Using PBE in ABINIT 10.8.3, we computed the band gaps of 11 crystals of space group P-43m. The table summarizes these results. The crystal structures were relaxed beforehand with PBEsol. The mean atomic mass column requires no calculation. The formula alone determines it.

| crystal | mean atomic mass (u) | band gap (eV) |
|---|---|---|
| Ge5Sn3 | 89.91 | 0.00 |
| Si4GeC3 | 27.63 | 0.00 |
| Al4PN3 | 22.62 | 0.00 |
| Sn3C5 | 52.02 | 0.00 |
| Si4Ge3C | 42.78 | 0.00 |
| Zr3TiSe8 | 79.44 | 0.28 |
| In4AsP3 | 78.39 | 0.40 |
| Cd4TeSe3 | 101.77 | 0.52 |
| Al4P3N | 26.86 | 0.53 |
| Zn4TeSe3 | 78.25 | 1.11 |
| AlB3N4 | 14.43 | 3.58 |

Knowing the band gap of a crystal here does not indicate its mean atomic mass in any clear way.